Calculated Debye temperature and formation energy across crystals that contain silicon

Using MACE-MPA-0 in MACE 0.3.16, we calculated the Debye temperature and formation energy of 15 crystals that contain silicon, and the results are listed below.

\begin{tabular}{lrrr}
\hline
crystal & structure & elastic Debye temperature (K) & formation energy (eV/atom) \\
\hline
HfSi2Ge4SnO16 & C2/m & 691.83 & -2.2049 \\
Si2SnPbO8 & Pm & 581.68 & -1.9172 \\
Ca6SiCO2 & Fm-3m & 482.52 & -1.1207 \\
HfTi3Ni4Si4 & P-43m & 465.96 & -0.7237 \\
ZrHfCo4Si3Ge & Amm2 & 468.08 & -0.7018 \\
Zr2TiTa5Si4 & Cmm2 & 400.21 & -0.6176 \\
PdPt3SiGe3 & Pm & 263.85 & -0.5257 \\
Ni3PtSi3Ge & Pm & 404.47 & -0.4922 \\
NiIr3Si8 & Pmmm & 287.26 & -0.4815 \\
Ni2Pt2SiGe3 & Pm & 299.82 & -0.4399 \\
Ni5PtSi4Ge2 & Pm & 381.71 & -0.3629 \\
Co5Ru2Si2Ge2 & P3m1 & 360.15 & -0.1826 \\
ZrW3Si4Ge & Cm & 393.67 & -0.1194 \\
CaLi2Si & Pm-3m & 380.33 & -0.0945 \\
WSiSn & Cmcm & 390.11 & 0.2740 \\
\hline
\end{tabular}

A higher Debye temperature mostly comes with a lower formation energy in this table, though not in every case. Counterexample: ZrW3Si4Ge, Debye temperature 393.67 K, formation energy -0.1194 eV/atom, against PdPt3SiGe3, Debye temperature 263.85 K, formation energy -0.5257 eV/atom. The Debye temperature is higher for ZrW3Si4Ge, the formation energy higher. At the top end of the formation energy range sits WSiSn with 0.2740 eV/atom, and at the bottom end sits HfSi2Ge4SnO16 with -2.2049 eV/atom.